## Table of minimum direct gaps for crystals of space group P-4m2

Below are 8 crystals of space group P-4m2 with their minimum direct gaps. The values come from r2SCAN calculations in VASP 6.6.1. The geometries used here come from relaxations with PBEsol. The mean atomic mass is fixed by the formula and is not an output of the calculations.

| crystal | mean atomic mass (u) | minimum direct gap (eV) |
|---|---|---|
| In2AsP | 83.9 | 0.6 |
| Zr3HfO8 | 48.3 | 4.7 |
| Al2AsP | 40.0 | 1.8 |
| ScTaO4 | 48.3 | 3.4 |
| YAlN2 | 36.0 | 2.7 |
| Y3GaN4 | 49.1 | 2.1 |
| Al2SbP | 51.7 | 0.9 |
| Ga2AsP | 61.3 | 1.6 |

Crystals with a higher mean atomic mass mostly have a smaller minimum direct gap. Compare Zr3HfO8 with YAlN2: the mean atomic mass is 48.3 u and 36.0 u respectively, so Zr3HfO8 has the higher mean atomic mass, yet its minimum direct gap is larger (4.7 eV against 2.7 eV). Averaged over the 4 crystals that contain phosphorus, the minimum direct gap is 1.2 eV, against 3.2 eV for the rest.